# Calculated maximum atomic spin moment and work function for films that contain magnesium

The table below lists 6 films that contain magnesium with their maximum atomic spin moment and work function. All of these values come from PBE calculations run in VASP.

```
crystal	crystal structure	film	max. spin moment of an atom (μB)	work function (eV)
MgNiO2(11-20)	R-3m	7.5 Å	1.532	3.97
Mg2Ti2TlAg2Pb(110)	–	10 Å, Pb at the surface	0.738	3.98
Mg2Ti2GaTlAg2(110)	–	10 Å, Ga at the surface	0.710	4.05
MgMnGe(100)	P4/nmm	7.8 Å	2.989	4.19
MgCu2O3(010)	Pmmn	19.0 Å	0.341	5.47
MgZn2CuO4(010)	–	8 Å, Cu at the surface	0.231	6.12
```

The maximum atomic spin moment and the work function mostly pull in opposite directions here. Where the maximum atomic spin moment is larger, the work function is usually smaller. One pair that breaks the pattern is MgMnGe(100) and Mg2Ti2TlAg2Pb(110). The maximum atomic spin moment of MgMnGe(100) is 2.989 μB and that of Mg2Ti2TlAg2Pb(110) is 0.738 μB, yet the work function of MgMnGe(100), 4.19 eV, is larger than the 3.98 eV of Mg2Ti2TlAg2Pb(110). Averaged over the 3 crystals that contain oxygen, the work function is 5.19 eV. Over the remaining crystals it is 4.07 eV. The work function spans from 3.97 eV for MgNiO2(11-20) up to 6.12 eV for MgZn2CuO4(010).